We ran PBEsol+D3(BJ) calculations in VASP 6.6.1 on 9 crystals that contain arsenic and collected their formation energy, minimum direct gap and density in the table below.

| crystal | formation energy (eV/atom) | minimum direct gap (eV) | density (g/cm³) |
|---|---|---|---|
| In2AsP (R3m) | -0.1311 | 0.15 | 5.36 |
| Al2In2SbAs3 (Pm) | -0.1596 | 0.48 | 5.00 |
| Al2In4As5P (P3m1) | -0.1868 | 0.46 | 5.06 |
| Al4SbAs3 (P-43m) | -0.2511 | 0.61 | 3.97 |
| AlGa2As3 (P6_3mc) | -0.2920 | 0.88 | 4.89 |
| Al4As3P (Amm2) | -0.3941 | 1.24 | 3.48 |
| Al4As3P (Pmm2) | -0.3955 | 1.24 | 3.48 |
| LiBeAs (P4/nmm) | -0.5038 | 1.27 | 3.75 |
| Mg2AsN3 (Cmc2_1) | -0.6823 | 2.86 | 3.89 |

Averaged over the 3 crystals that contain indium, the density is 5.14 g/cm³, compared with 3.91 g/cm³ for the remaining ones. There is a rough trend in the table: a higher density mostly comes with a smaller minimum direct gap. An exception to watch for is Mg2AsN3. Its density of 3.89 g/cm³ is above the 3.48 g/cm³ of Al4As3P (Amm2), and still its minimum direct gap (2.86 eV) is larger than that of Al4As3P (Amm2) (1.24 eV).